This memo covers 18 crystals of four elements. Their band gap and effective electron mass come from TASK calculations run in GPAW and are given in the table that follows. Structural relaxation was done separately, with PBEsol, ahead of the calculations reported here. Do not count the mean atomic mass among the computed results. It is fixed by the formula.

| crystal | mean atomic mass (u) | band gap (eV) | electron mass (mₑ) |
|---|---|---|---|
| MgHg2Te2S (Imm2) | 118.8 | 0.86 | 0.107 |
| SiGePbN4 (I2_12_12_1) | 52.0 | 1.18 | 0.206 |
| Al2Ag2SO3 (C2) | 43.7 | 2.02 | 0.339 |
| MgZnCdTe3 (P3m1) | 97.5 | 2.30 | 0.172 |
| MgZnCd2Te4 (Cm) | 103.1 | 2.44 | 0.174 |
| ZnBeCdTe3 (P3m1) | 94.9 | 2.49 | 0.181 |
| Zn2GaCuS4 (I-42m) | 49.0 | 2.55 | 0.251 |
| Al2AgAuS4 (P222_1) | 60.9 | 2.58 | 0.270 |
| Be2GaCuS4 (I-42m) | 34.9 | 2.75 | 0.476 |
| ZnCdSn2O6 (R3) | 51.1 | 2.83 | 0.252 |
| BeCd2SeS2 (Imm2) | 62.8 | 3.10 | 0.239 |
| Ba2ZrPbO6 (Fm-3m) | 66.9 | 3.12 | 0.363 |
| Sr3ZrTi2O9 (P-3m1) | 39.6 | 3.14 | 0.700 |
| HfTiPb2O6 (Fm-3m) | 73.7 | 3.32 | 0.917 |
| Sr2ZrPbO6 (Fm-3m) | 57.0 | 3.61 | 0.361 |
| Zr2HfTiO8 (I-42m) | 44.7 | 4.32 | 3.271 |
| MgZnGa4O8 (F-43m) | 35.5 | 4.61 | 0.308 |
| Sr2ZrHfO6 (P4/mmm) | 54.1 | 4.80 | 0.546 |

The table shows a positive tendency between effective electron mass and band gap. A larger effective electron mass mostly comes with a larger band gap. Al2Ag2SO3 and BeCd2SeS2 go against this tendency. The effective electron mass of Al2Ag2SO3 (0.339 mₑ) is larger than that of BeCd2SeS2 (0.239 mₑ), yet its band gap (2.02 eV) is smaller than the band gap of BeCd2SeS2 (3.10 eV).